**Calculated substitution energy and change in volume per atom for tantalum-doped crystals**

The 14 tantalum-doped crystals in this table are compared by substitution energy and change in volume per atom. The calculations used r2SCAN and were run in VASP.

| crystal | crystal structure | defect | substitution energy (eV) | change in volume (%) |
|---|---|---|---|---|
| ZnO | wurtzite | Ta-doped, cell of 36 atoms | 1.7 | 4.738 |
| NiSi2 | fluorite | Ta-doped, cell of 24 atoms | 3.1 | 4.729 |
| OsSb2 | Pnnm | Ta-doped, cell of 24 atoms | 1.1 | 1.956 |
| SnO2 | P4_2/mnm | Ta-doped, cell of 24 atoms | −2.8 | 1.075 |
| WMo7N8 | Pmm2 | Ta-doped, cell of 32 atoms | −1.3 | 0.460 |
| TiAlCu2 | Heusler | Ta-doped, cell of 32 atoms | 1.1 | 0.454 |
| TiCr2 | cubic Laves | Ta-doped, cell of 24 atoms | −0.2 | 0.404 |
| Ti | fcc | Ta-doped, cell of 27 atoms | 0.2 | 0.192 |
| NbAlO4 | C2/m | Ta-doped, cell of 36 atoms | −0.5 | 0.046 |
| NbRu3 | Cu3Au type | Ta-doped, cell of 32 atoms | −0.2 | 0.025 |
| Hf5N4 | R-3m | Ta-doped, cell of 36 atoms | 1.9 | −0.420 |
| ZrV2 | cubic Laves | Ta-doped, cell of 24 atoms | −0.5 | −0.997 |
| ZrNbF6 | Fm-3m | Ta-doped, cell of 32 atoms | 3.9 | −0.999 |
| BaSi2 | CdI2 type | Ta-doped, cell of 27 atoms | 3.2 | −2.024 |

The change in volume per atom ranges from −2.024 % for Ta-doped BaSi2 to 4.738 % for Ta-doped ZnO. The table shows no clear relation between change in volume per atom and substitution energy. Ta-doped ZrV2 and Ta-doped ZrNbF6 have nearly the same change in volume per atom (−0.997 % and −0.999 %) but clearly different substitution energies (−0.5 eV and 3.9 eV).

The defects are neutral, and their energies refer to atoms exchanged with the pure elements.